**Data brief on crystals that contain chlorine: densities of states near the Fermi level**

For 6 crystals that contain chlorine, I give the densities of states near the Fermi level below. These are calculated values, obtained with r2SCAN+D3(BJ) as implemented in VASP 6.6.1. Structures had been relaxed with PBE+D3(BJ) prior to these runs. The mean atomic mass is not a calculated result. It follows directly from the formula.

| crystal | structure | DOS within 0.2 eV of the Fermi level (states/eV per atom) | mean atomic mass (u) |
|---|---|---|---|
| CuCl2 | fluorite | 1.541 | 45 |
| Li2PH2Cl | Amm2 | 0.089 | 14 |
| LiDyPCl | R3m | 0.813 | 59 |
| Ag2PH2Cl | Amm2 | 0.063 | 47 |
| MgCuPCl | R3m | 0.256 | 39 |
| CuCl2 | CdI2 type | 1.198 | 45 |

The highest density of states near the Fermi level in the table belongs to CuCl2 (fluorite), at 1.541 states/eV per atom, and the lowest to Ag2PH2Cl, at 0.063 states/eV per atom. The density of states near the Fermi level does not follow the mean atomic mass in any clear way here. Averaged over the 3 crystals that contain copper, the density of states near the Fermi level is 0.998 states/eV per atom, against 0.322 states/eV per atom for the rest.